## Computed values of density of states near the Fermi level and work function: films with (001) faces

Listed below are 18 films with (001) faces with their density of states near the Fermi level and work function, as obtained from LDA calculations in VASP.

```
crystal,crystal structure,film,DOS within 0.2 eV of the Fermi level (states/eV per atom),work function (eV)
Ag(001),fcc,8.0 Å,0.26,4.65
LiZn(001),Fd-3m,7.4 Å,0.49,3.52
Mg2SeO(001),–,"8 Å, Se at the surface",0.34,4.93
W(001),bcc,4.7 Å,1.82,4.52
InAu3(001),Pmmn,10.2 Å,0.35,4.98
WSi2(001),I4/mmm,3.9 Å,1.14,4.64
TiNi(001),Cmcm,13.8 Å,0.84,4.15
VO2(001),rutile,6.8 Å,0.66,4.74
VSi2(001),Fddd,10.4 Å,0.78,4.42
ScZr2C3(001),I4/mmm,20.8 Å,0.40,4.64
Co3Cu2(001),Immm,6.1 Å,1.42,4.64
ZnBi(001),Pbca,12.3 Å,0.21,4.35
RhRu2(001),C2/c,4.2 Å,1.36,5.43
Co2C(001),Pnnm,5.7 Å,1.54,5.47
CoNiSi4(001),C2/m,12.8 Å,0.36,5.24
Be3Cu(001),C2/m,6.4 Å,0.15,4.38
TiSi(001),Pnma,7.4 Å,1.04,4.30
MnSe(001),rock salt,5.1 Å,0.83,4.66
```

Between density of states near the Fermi level and work function there is no evident correlation here. For the 3 entries that contain cobalt, the mean work function is 5.12 eV, compared with 4.55 eV for all other entries.